Computed change in volume per atom, distance to the site's neighbours, maximum atomic spin moment and gap between filled and empty levels of point defects in crystals that contain sulfur

The following table holds the change in volume per atom, distance to the site's neighbours, maximum atomic spin moment and gap between filled and empty levels of 8 point defects in crystals that contain sulfur. All values come from calculations with PBEsol in SIESTA 5.4.2.

| crystal | crystal structure | defect | change in volume (%) | mean distance to neighbours (Å) | max. spin moment of an atom (μB) | gap between filled and empty levels (eV) |
|---|---|---|---|---|---|---|
| BaLaAlS4 | P2_1/m | Sn-doped, cell of 28 atoms | 2.39 | 2.4964 | 0.21 | 0.000 |
| LiHS | Ama2 | Pb-doped, cell of 48 atoms | 2.56 | 2.8500 | 0.46 | 0.372 |
| Zn2SeS | R3m | Sb-doped, cell of 28 atoms | 3.37 | 2.7932 | 0.53 | 0.228 |
| ZnS | P6_3mc | Re-doped, cell of 36 atoms | -0.17 | 2.2889 | 0.57 | 0.000 |
| K2S | antifluorite | Bi-doped, cell of 24 atoms | 5.27 | 3.4465 | 0.66 | 0.000 |
| Li2S | antifluorite | Ni-doped, cell of 48 atoms | -1.07 | 2.3868 | 0.84 | 0.000 |
| Rb2MnS2 | Ibam | 12.5% Ba | -2.62 | 3.4120 | 4.15 | 0.000 |
| Cd2SeS | P-4m2 | 25% Mn | -4.17 | 2.4279 | 4.48 | 0.561 |

Among the crystals, Cd2SeS with 25% Mn reaches the largest maximum atomic spin moment with 4.48 μB, while Sn-doped BaLaAlS4 shows the smallest maximum atomic spin moment with 0.21 μB. The table shows a tendency for the maximum atomic spin moment to decrease as the change in volume per atom increases. Bi-doped K2S departs from this tendency. Its change in volume per atom is larger than that of Sn-doped BaLaAlS4 (5.27 % against 2.39 %), but its maximum atomic spin moment is larger (0.66 μB against 0.21 μB).